Calculated band gap, density and mean nearest-neighbour distance of crystals of three elements

The band gap, density and mean nearest-neighbour distance in this table belong to 19 crystals of three elements and result from calculations with sX-LDA in VASP. The column with the mean atomic mass follows from the formula and does not depend on the calculations.

<table>
<tr><th>crystal</th><th>mean atomic mass (u)</th><th>band gap (eV)</th><th>density (g/cm³)</th><th>mean nearest-neighbour distance (Å)</th></tr>
<tr><td>La3ScO (Pm-3m)</td><td>95.54</td><td>0.0</td><td>6.08</td><td>2.745</td></tr>
<tr><td>In2TeSe (P3m1)</td><td>109.05</td><td>0.5</td><td>5.74</td><td>2.723</td></tr>
<tr><td>La3GaO (Pm-3m)</td><td>100.49</td><td>0.0</td><td>6.83</td><td>2.686</td></tr>
<tr><td>Zr2PtS6 (P-31m)</td><td>63.32</td><td>1.6</td><td>4.90</td><td>2.429</td></tr>
<tr><td>MgCuSb (half-Heusler)</td><td>69.87</td><td>0.0</td><td>6.03</td><td>2.656</td></tr>
<tr><td>La3YO (Pm-3m)</td><td>104.33</td><td>0.0</td><td>6.43</td><td>2.775</td></tr>
<tr><td>Al2SbAs (P-6m2)</td><td>62.66</td><td>0.0</td><td>5.28</td><td>2.656</td></tr>
<tr><td>LiMgSb (half-Heusler)</td><td>51.00</td><td>0.0</td><td>4.29</td><td>2.679</td></tr>
<tr><td>ZnCdSe2 (Cm)</td><td>83.93</td><td>1.8</td><td>5.54</td><td>2.495</td></tr>
<tr><td>HgCdSe2 (Cm)</td><td>117.74</td><td>0.6</td><td>6.91</td><td>2.633</td></tr>
<tr><td>ZrPt2S6 (P-31m)</td><td>74.86</td><td>1.6</td><td>6.01</td><td>2.390</td></tr>
<tr><td>MgAgSb (half-Heusler)</td><td>84.64</td><td>0.0</td><td>6.33</td><td>2.786</td></tr>
<tr><td>La3InO (Pm-3m)</td><td>109.51</td><td>0.0</td><td>7.14</td><td>2.724</td></tr>
<tr><td>Ga2TeSe (P3m1)</td><td>86.50</td><td>0.9</td><td>5.38</td><td>2.498</td></tr>
<tr><td>MnNiF6 (R-3)</td><td>28.45</td><td>4.1</td><td>4.31</td><td>1.803</td></tr>
<tr><td>MgAuSb (half-Heusler)</td><td>114.35</td><td>0.0</td><td>8.71</td><td>2.769</td></tr>
<tr><td>Al2TeSe (P3m1)</td><td>65.13</td><td>1.2</td><td>4.03</td><td>2.517</td></tr>
<tr><td>ZnSnSb2 (I-42d)</td><td>106.90</td><td>0.4</td><td>5.79</td><td>2.674</td></tr>
<tr><td>InSiTe3 (P-31m)</td><td>105.14</td><td>0.7</td><td>5.80</td><td>2.543</td></tr>
</table>

As the density rises, the mean atomic mass tends to rise too. Compare MgAgSb and In2TeSe: the density is 6.33 g/cm³ for MgAgSb and 5.74 g/cm³ for In2TeSe, while the mean atomic mass is 84.64 u and 109.05 u. So MgAgSb has the higher density but a lower mean atomic mass.

In2TeSe has the heavier atoms but a lower density than MgAgSb. The reason is the volume per atom, which is 31.560 Å³ for In2TeSe and 22.199 Å³ for MgAgSb. La3ScO and ZnSnSb2 also break the trend: La3ScO has the higher density (6.08 g/cm³ against 5.79 g/cm³), yet its mean atomic mass is lower (95.54 u against 106.90 u). Although the atoms of ZnSnSb2 are heavier, it is the less dense of the two, because they take up more room: 30.647 Å³ per atom against 26.075 Å³ for La3ScO. Take the series MgCuSb 6.03 g/cm³, MgAgSb 6.33 g/cm³, MgAuSb 8.71 g/cm³: one element moves down its group, and the density goes up at every step. The density is highest for MgAuSb, at 8.71 g/cm³, and lowest for Al2TeSe, at 4.03 g/cm³.